The table lists band gap, density and volume per atom for 10 crystals of space group I-4m2. All values were calculated with revPBE+D3(BJ) in CP2K.

```
crystal    band gap (eV)  density (g/cm³)  volume per atom (Å³)
Hg5TeSe4            0.00              7.9                30.357
Sn2CO2              0.23              6.4                14.589
Ga4InN5             0.99              6.3                12.320
Cd2HgSe2S           0.24              6.2                27.478
GeSnO4              0.90              5.7                12.494
Ga4InSb5            0.00              5.6                29.719
Cd2PbSe2S           1.12              5.6                30.845
Ga4InAs5            0.25              5.4                23.674
Ga4InP5             1.51              4.4                20.919
Ca4SbBr2N           1.67              3.7                25.791
```

A larger band gap mostly goes with a lower density. This is a tendency, not a strict rule. Compare Ga4InN5 with Ga4InSb5. The band gap of Ga4InN5 is larger: 0.99 eV against 0.00 eV. The density of Ga4InN5 is higher: 6.3 g/cm³ against 5.6 g/cm³.

Whether these crystals can all be made is not shown by such calculations. Some are purely hypothetical.